Ionisation energy, electron affinity and mean nearest-neighbour distance: results for films with (10-10) faces

Below are 10 films with (10-10) faces with their ionisation energy, electron affinity and mean nearest-neighbour distance. We computed them with PBEsol, using the unnamed plane-wave code.

```
crystal          crystal structure                    film  ionisation energy (eV)  electron affinity (eV)  mean nearest-neighbour distance (Å)
AlAs(10-10)               wurtzite                  17.4 Å                    5.35                    3.88                                2.434
AlP(10-10)                wurtzite                   6.7 Å                    5.78                    4.04                                2.304
Al2S3(10-10)                  R-3c                   7.0 Å                    6.25                    4.09                                2.257
GaIn5N6(10-10)                P31m                   5.2 Å                    5.11                    4.79                                2.034
LaYO3(10-10)                   R32                   3.5 Å                    4.97                    1.73                                2.160
AlCuO2(10-10)             P6_3/mmc                   9.9 Å                    4.90                    3.41                                1.848
Cs5RbCl6(10-10)              P-3m1                  12.6 Å                    5.37                    2.08                                3.246
MgO(10-10)                P6_3/mmc                  12.1 Å                    5.28                    2.19                                1.996
GeTe(10-10)                      –  7 Å, Te at the surface                    4.28                    4.17                                2.782
Mg2SnS3(10-10)               P-3m1                  16.4 Å                    3.94                    3.18                                2.531
```

Across the table, the mean nearest-neighbour distance ranges from 1.848 Å for AlCuO2(10-10) to 3.246 Å for Cs5RbCl6(10-10). We see no clear link between the mean nearest-neighbour distance and the ionisation energy here.